Below are calculated values of effective electron mass and band gap for 10 crystals that contain oxygen. All calculations used PBE in SIESTA.

```
crystal,electron mass (mₑ),band gap (eV)
Mg4As2O9 (P-3),0.3,1.4
SrAl2SnO6 (P-3m1),0.4,1.0
NbNO (I4_1md),0.4,1.1
Na2MoSnO6 (R-3),0.6,1.9
BaTiO3 (P4mm),0.6,1.8
La2ScGaO6 (Fm-3m),0.7,3.1
Li4ZrHfO6 (C2),0.7,4.0
MgMoPb2O6 (I4/m),1.0,1.5
LuScO3 (P3m1),1.0,3.5
YTaO4 (P2/c),1.7,4.0
```

The band gap and the effective electron mass tend to rise together. Where the band gap is larger, the effective electron mass is mostly larger. Compare Na2MoSnO6 and MgMoPb2O6. The band gap is 1.9 eV for Na2MoSnO6 and 1.5 eV for MgMoPb2O6, and the effective electron mass is 0.6 mₑ for Na2MoSnO6 and 1.0 mₑ for MgMoPb2O6. The crystal with the larger band gap thus has the smaller effective electron mass, against the tendency.